### Ionisation energy, mean nearest-neighbour distance and minimum direct gap for a set of films with (11-20) faces: calculated values

Calculations with HSE06 in VASP were carried out for 10 films with (11-20) faces. The table gives the resulting ionisation energy, mean nearest-neighbour distance and minimum direct gap.

<table>
<tr><th>crystal</th><th>crystal structure</th><th>film</th><th>ionisation energy (eV)</th><th>mean nearest-neighbour distance (Å)</th><th>minimum direct gap (eV)</th></tr>
<tr><td>Sc2SeC(11-20)</td><td>R3m</td><td>5.6 Å</td><td>4.10</td><td>2.213</td><td>1.610</td></tr>
<tr><td>Ga4CdSb4S(11-20)</td><td>R3m</td><td>6.4 Å</td><td>5.16</td><td>2.561</td><td>1.066</td></tr>
<tr><td>Ge2TeSe(11-20)</td><td>R3m</td><td>4.1 Å</td><td>5.28</td><td>2.621</td><td>1.592</td></tr>
<tr><td>MgSnPbSe3(11-20)</td><td>P3m1</td><td>4.1 Å</td><td>5.50</td><td>2.674</td><td>2.732</td></tr>
<tr><td>AlInAs2(11-20)</td><td>P3m1</td><td>8.3 Å</td><td>5.72</td><td>2.481</td><td>2.189</td></tr>
<tr><td>ZnAlSbTe(11-20)</td><td>R3m</td><td>4.3 Å</td><td>5.72</td><td>2.603</td><td>2.667</td></tr>
<tr><td>GaBN2(11-20)</td><td>P3m1</td><td>8.6 Å</td><td>5.79</td><td>1.600</td><td>3.334</td></tr>
<tr><td>ZnHgS2(11-20)</td><td>R3m</td><td>7.9 Å</td><td>6.48</td><td>2.348</td><td>2.366</td></tr>
<tr><td>MgS(11-20)</td><td>wurtzite</td><td>10.1 Å</td><td>7.15</td><td>2.397</td><td>4.513</td></tr>
<tr><td>SrGeTeO6(11-20)</td><td>P312</td><td>7.6 Å</td><td>7.86</td><td>1.899</td><td>3.483</td></tr>
</table>

- At the two ends of the range in minimum direct gap are Ga4CdSb4S(11-20), with 1.066 eV, and MgS(11-20), with 4.513 eV.
- As a rule, the crystals whose minimum direct gap is larger are also those whose ionisation energy is higher. The tendency is not without exceptions.
- The tendency does not hold for MgSnPbSe3(11-20) and ZnHgS2(11-20): with 2.732 eV the minimum direct gap of MgSnPbSe3(11-20) is larger than the 2.366 eV of ZnHgS2(11-20), while the ionisation energy of MgSnPbSe3(11-20), 5.50 eV, is lower than that of ZnHgS2(11-20), 6.48 eV.